**Calculated lattice parameter c, volume per atom, density and density of states at the Fermi level of crystals of the WC type**

The following table holds calculated lattice parameter c, volume per atom, density and density of states at the Fermi level for 6 crystals of the WC type. VASP was used with r2SCAN for all of them.

```json
[
  {"crystal": "TaN", "c (Å)": 2.8890, "volume per atom (Å³)": 10.816, "density (g/cm³)": 14.965, "DOS at the Fermi level (states/eV per atom)": 0.027},
  {"crystal": "AgAu", "c (Å)": 4.7836, "volume per atom (Å³)": 17.468, "density (g/cm³)": 14.489, "DOS at the Fermi level (states/eV per atom)": 0.288},
  {"crystal": "YNb", "c (Å)": 5.2694, "volume per atom (Å³)": 23.681, "density (g/cm³)": 6.374, "DOS at the Fermi level (states/eV per atom)": 1.009},
  {"crystal": "NiAg", "c (Å)": 4.3923, "volume per atom (Å³)": 13.919, "density (g/cm³)": 9.936, "DOS at the Fermi level (states/eV per atom)": 0.892},
  {"crystal": "VN", "c (Å)": 2.6410, "volume per atom (Å³)": 8.547, "density (g/cm³)": 6.309, "DOS at the Fermi level (states/eV per atom)": 0.102},
  {"crystal": "HfN", "c (Å)": 2.8841, "volume per atom (Å³)": 11.821, "density (g/cm³)": 13.521, "DOS at the Fermi level (states/eV per atom)": 0.867}
]
```

YNb has the largest lattice parameter c, with 5.2694 Å. VN has the smallest, with 2.6410 Å. The lattice parameter c and the volume per atom tend to rise together. There may be exceptions. The tendency does not hold for TaN and HfN. The lattice parameter c of TaN is 2.8890 Å, that of HfN is 2.8841 Å. The volume per atom of TaN is 10.816 Å³, that of HfN is 11.821 Å³, so it is smaller for TaN. Averaged over the 3 crystals that contain nitrogen, the lattice parameter c is 2.8047 Å. Averaged over the others, it is 4.8151 Å.